For this exercise we take 12 crystals of space group Amm2 that contain oxygen and tabulate their band gaps, values that were calculated with PBE using SIESTA. We start from structures that had already been relaxed with PBEsol. Only the mean atomic mass does not stem from the calculations, since the formula already determines it.

| crystal | band gap (eV) | mean atomic mass (u) |
|---|---|---|
| TaVIn2O8 | 3.2 | 49.13 |
| ZrHf2TiO8 | 2.8 | 52.01 |
| RbNbO3 | 2.1 | 45.27 |
| HfGe3O8 | 1.7 | 43.70 |
| TaPb2BiO6 | 1.6 | 90.03 |
| TaPb2AsO6 | 0.8 | 76.63 |
| MgPbO2 | 0.7 | 65.88 |
| TaPb2SbO6 | 0.6 | 81.31 |
| Sr2VSbO6 | 0.0 | 44.39 |
| SrRu2PbO6 | 0.0 | 59.30 |
| CaTaNb2O6 | 0.0 | 50.28 |
| TiWO5 | 0.0 | 44.53 |

In this set of crystals, knowing the band gap tells us little about the mean atomic mass. The series TaPb2AsO6 0.8 eV, TaPb2SbO6 0.6 eV, TaPb2BiO6 1.6 eV replaces a single element by the next one down its group, yet the band gap rises at some steps and falls at others.